Calculations with r2SCAN in the unnamed plane-wave code gave the c-axis Drude plasma energy, maximum zone-centre phonon frequency without LO shift and product of resistivity and mean free path shown below for 8 crystals of space group P4/mmm that contain ruthenium.

```
crystal,c-axis Drude plasma energy (eV),"max. phonon at Γ, no LO shift (cm⁻¹)",resistivity × mean free path (×10⁻¹⁶ Ω m²)
Ta3Ru2W,2.865,206,14.03
Nb2CuRu,3.193,219,11.10
Al2RhRu,5.929,353,10.62
Cu2AgRu,6.899,232,10.20
Co2RuMo,5.784,239,9.38
TaNbRu2,5.239,209,8.27
TaRhRu2,6.939,216,5.89
Ru2WMo,7.703,216,4.57
```

The extremes of product of resistivity and mean free path are 14.03 ×10⁻¹⁶ Ω m² for Ta3Ru2W and 4.57 ×10⁻¹⁶ Ω m² for Ru2WMo. Most crystals with a larger product of resistivity and mean free path show a lower c-axis Drude plasma energy. One exception is Al2RhRu against TaNbRu2: Al2RhRu has the larger product of resistivity and mean free path (10.62 ×10⁻¹⁶ Ω m² against 8.27 ×10⁻¹⁶ Ω m²), yet its c-axis Drude plasma energy is higher (5.929 eV against 5.239 eV).